We calculate the Grüneisen parameter, density of states near the Fermi level and transverse speed of sound of 7 crystals that contain titanium with r2SCAN, using VASP 6.6.1, and collect the results in the table below.

| crystal | structure | Grüneisen parameter at 300 K | DOS within 0.2 eV of the Fermi level (states/eV per atom) | transverse speed of sound (km/s) |
|---|---|---|---|---|
| TiAlN2 | P4/mmm | 1.90 | 0.3 | 6.458 |
| Ba2TiNbO6 | Fm-3m | 1.76 | 0.2 | 4.094 |
| TiSe | WC type | 1.58 | 0.2 | 3.756 |
| TiSi | Cmcm | 1.50 | 0.4 | 4.769 |
| TiAl | P4/mmm | 1.34 | 0.8 | 4.503 |
| TiN | P6_3/mmc | 1.28 | 0.5 | 4.796 |
| TiN | zinc blende | 0.91 | 0.4 | 4.633 |

In most cases a larger Grüneisen parameter comes with a lower density of states near the Fermi level. TiAl departs from this tendency. Its Grüneisen parameter is larger than that of TiN (zinc blende) (1.34 against 0.91), but its density of states near the Fermi level is higher (0.8 states/eV per atom against 0.4 states/eV per atom). The largest value of the Grüneisen parameter belongs to TiAlN2 (1.90) and the smallest to TiN (zinc blende) (0.91).